## A table of mean nearest-neighbour distance, formation energy and density for crystals of space group P6/mmm

We calculated the mean nearest-neighbour distance, formation energy and density of 17 crystals of space group P6/mmm with PBE, using VASP 6.6.1, and collect the results here. Note that the mean atomic mass comes from the formula alone, not from the calculations.

```
crystal     mean atomic mass (u)  mean nearest-neighbour distance (Å)  formation energy (eV/atom)  density (g/cm³)
NaSb3O9                     40.9                               2.0273                      −1.128             4.60
LuH2Cl                      53.1                               2.2610                      −1.063             5.67
RbNa3O2                     31.1                               2.5790                      −0.907             2.93
CaZn2Pd3                    81.7                               2.6873                      −0.621             7.44
YZrCo6B4                    48.1                               2.1957                      −0.526             7.53
HfCo6Ge6                    74.5                               2.4531                      −0.305             9.35
ScNi5                       56.4                               2.4471                      −0.287             7.26
YV6Sn6                      85.1                               2.8106                      −0.228             7.55
LaZn3Si2                    65.2                               2.7032                      −0.177             5.86
ScFe6Sn6                    84.0                               2.7304                      −0.101             8.16
SrScCu10                    64.0                               2.5684                      −0.079             6.99
CaZn10Cd                    67.2                               2.7134                      −0.052             6.32
WS3                         70.0                               2.3456                      −0.040             4.15
LaNi3Pb2                   121.6                               2.7798                      −0.006             9.94
Cs2Cd3P2Se                  93.0                               3.0249                       0.009             2.78
Cs2Zn3N2O                   63.2                               2.4828                       0.022             3.43
Mg2Bi                       85.9                               3.1100                       0.051             5.41
```

In this table, Mg2Bi has the largest mean nearest-neighbour distance, at 3.1100 Å, and NaSb3O9 the smallest, at 2.0273 Å. As a rule, the mean nearest-neighbour distance is larger where the mean atomic mass is higher, with some exceptions. The trend does not hold for WS3 and RbNa3O2. With 70.0 u against 31.1 u, WS3 has the higher mean atomic mass, and still its mean nearest-neighbour distance, at 2.3456 Å, is smaller than that of RbNa3O2, at 2.5790 Å.